The densities of states near the Fermi level of 11 crystals that contain aluminium are shown below. They were computed with SIESTA at the vdW-DF2 level. Before the calculations, all structures were relaxed with r2SCAN. Unlike the other values, the mean atomic mass follows directly from the formula.

| crystal | structure | mean atomic mass (u) | DOS within 0.2 eV of the Fermi level (states/eV per atom) |
|---|---|---|---|
| AlB3Sb2N2 | Cm | 41.4 | 0.2 |
| Hf2NbAlN4 | I-4m2 | 66.6 | 0.2 |
| NbAlRu6 | P4/mmm | 90.8 | 1.3 |
| Al2CdBi2 | Cmmm | 116.9 | 0.5 |
| Al4CuRu | R-3m | 45.4 | 0.4 |
| Al2CoNi | P2_1 | 42.9 | 0.7 |
| AlPt | P2_13 | 111.0 | 0.2 |
| NbAlRhRu | P4mm | 81.0 | 0.7 |
| Al6RhIr | P-6m2 | 57.1 | 0.3 |
| AlGa3Bi3P | Pmm2 | 111.8 | 0.1 |
| Sc2Al4FeGe2 | I4/mmm | 44.3 | 0.4 |

The density of states near the Fermi level of NbAlRu6 is 1.3 states/eV per atom. This is the highest value in the table. The density of states near the Fermi level of AlGa3Bi3P is the lowest, at 0.1 states/eV per atom. These crystals show no clear trend in the mean atomic mass with the density of states near the Fermi level. The mean density of states near the Fermi level is 0.8 states/eV per atom for the 3 crystals that contain ruthenium. It is 0.3 states/eV per atom for the rest.